### Calculated density, elastic constant C13 and elastic constant C33 for crystals that contain lead

The table lists density, elastic constant C13 and elastic constant C33 for 6 crystals that contain lead. All values were calculated with PBE in the unnamed code.

| crystal | density (g/cm³) | C13 (GPa) | C33 (GPa) |
|---|---|---|---|
| Si2SnPb5 (P3m1) | 6.906 | 19 | 59.04 |
| Ge2Pb3C (P3m1) | 7.519 | 26 | 80.56 |
| HgPbTeSe (R3m) | 6.501 | 27 | 36.51 |
| Zn2PbSe2S (P-3m1) | 6.786 | 44 | 113.01 |
| Ba2ZrPbO6 (P4/mmm) | 7.091 | 67 | 237.13 |
| HfPbO3 (P4/mbm) | 10.087 | 103 | 321.71 |

- Of all crystals in the table, HfPbO3 has the highest density, with 10.087 g/cm³. HgPbTeSe has the lowest, with 6.501 g/cm³.
- The elastic constant C33 and the density mostly rise together. Where the elastic constant C33 is higher, the density is usually higher too.
- The tendency does not hold for every pair. For Zn2PbSe2S, the elastic constant C33 is higher than for Si2SnPb5 (113.01 GPa and 59.04 GPa), but the density is lower (6.786 g/cm³ and 6.906 g/cm³).

The volumes here come from PBE, which usually gives slightly larger values than measured. The densities are slightly too low as a consequence.